**Computed density, volume per atom and Fermi velocity of selected crystals of three elements**

Listed here are the density, volume per atom and Fermi velocity of 16 crystals of three elements, as obtained from r2SCAN calculations run in the unnamed plane-wave code. The mean atomic mass is given by the formula of each crystal and was not computed.

```json
[
  {"crystal": "Li2InPt", "structure": "F-43m", "density (g/cm³)": 8.48, "mean atomic mass (u)": 80.9, "volume per atom (Å³)": 15.84, "mean Fermi velocity (×10⁵ m/s)": 9.204},
  {"crystal": "InFeCo2", "structure": "Heusler", "density (g/cm³)": 9.14, "mean atomic mass (u)": 72.1, "volume per atom (Å³)": 13.11, "mean Fermi velocity (×10⁵ m/s)": 3.611},
  {"crystal": "NiAu2Pt", "structure": "P-6m2", "density (g/cm³)": 17.42, "mean atomic mass (u)": 161.9, "volume per atom (Å³)": 15.43, "mean Fermi velocity (×10⁵ m/s)": 5.028},
  {"crystal": "ZnNiSb", "structure": "half-Heusler", "density (g/cm³)": 8.02, "mean atomic mass (u)": 81.9, "volume per atom (Å³)": 16.96, "mean Fermi velocity (×10⁵ m/s)": 8.860},
  {"crystal": "Cu2PtW", "structure": "P4/mmm", "density (g/cm³)": 15.24, "mean atomic mass (u)": 126.5, "volume per atom (Å³)": 13.79, "mean Fermi velocity (×10⁵ m/s)": 3.044},
  {"crystal": "CdNiO2", "structure": "P3m1", "density (g/cm³)": 6.21, "mean atomic mass (u)": 50.8, "volume per atom (Å³)": 13.57, "mean Fermi velocity (×10⁵ m/s)": 2.110},
  {"crystal": "TiVSi2", "structure": "Pmmm", "density (g/cm³)": 4.75, "mean atomic mass (u)": 38.7, "volume per atom (Å³)": 13.54, "mean Fermi velocity (×10⁵ m/s)": 3.976},
  {"crystal": "NbWMo2", "structure": "F-43m", "density (g/cm³)": 12.02, "mean atomic mass (u)": 117.2, "volume per atom (Å³)": 16.18, "mean Fermi velocity (×10⁵ m/s)": 7.620},
  {"crystal": "TiHgPt2", "structure": "Heusler", "density (g/cm³)": 15.99, "mean atomic mass (u)": 159.7, "volume per atom (Å³)": 16.58, "mean Fermi velocity (×10⁵ m/s)": 5.160},
  {"crystal": "Cu2TeSe", "structure": "P-6m2", "density (g/cm³)": 7.40, "mean atomic mass (u)": 83.4, "volume per atom (Å³)": 18.73, "mean Fermi velocity (×10⁵ m/s)": 6.322},
  {"crystal": "InAu2Sn", "structure": "P-6m2", "density (g/cm³)": 11.58, "mean atomic mass (u)": 156.9, "volume per atom (Å³)": 22.49, "mean Fermi velocity (×10⁵ m/s)": 10.891},
  {"crystal": "NbWC2", "structure": "Imm2", "density (g/cm³)": 11.38, "mean atomic mass (u)": 75.2, "volume per atom (Å³)": 10.97, "mean Fermi velocity (×10⁵ m/s)": 3.461},
  {"crystal": "TiAlIr2", "structure": "P4/mmm", "density (g/cm³)": 13.36, "mean atomic mass (u)": 114.8, "volume per atom (Å³)": 14.27, "mean Fermi velocity (×10⁵ m/s)": 5.486},
  {"crystal": "NiPtW2", "structure": "Pmmm", "density (g/cm³)": 18.06, "mean atomic mass (u)": 155.4, "volume per atom (Å³)": 14.29, "mean Fermi velocity (×10⁵ m/s)": 3.769},
  {"crystal": "MgCuSn", "structure": "half-Heusler", "density (g/cm³)": 5.82, "mean atomic mass (u)": 68.9, "volume per atom (Å³)": 19.66, "mean Fermi velocity (×10⁵ m/s)": 10.221},
  {"crystal": "LaAlGa", "structure": "P-6m2", "density (g/cm³)": 5.28, "mean atomic mass (u)": 78.5, "volume per atom (Å³)": 24.70, "mean Fermi velocity (×10⁵ m/s)": 4.923}
]
```

- There is a tendency for the volume per atom to be larger when the Fermi velocity is higher.
- Compare Li2InPt with LaAlGa. The Fermi velocity of Li2InPt is higher (9.204 ×10⁵ m/s against 4.923 ×10⁵ m/s), while its volume per atom is smaller (15.84 Å³ against 24.70 Å³), contrary to the tendency.
- No crystal in the table exceeds the Fermi velocity of InAu2Sn, which is 10.891 ×10⁵ m/s, and none falls below that of CdNiO2, which is 2.110 ×10⁵ m/s.
- If we separate the 3 crystals that contain indium from the rest, their mean Fermi velocity is 7.902 ×10⁵ m/s, against 5.383 ×10⁵ m/s for the rest.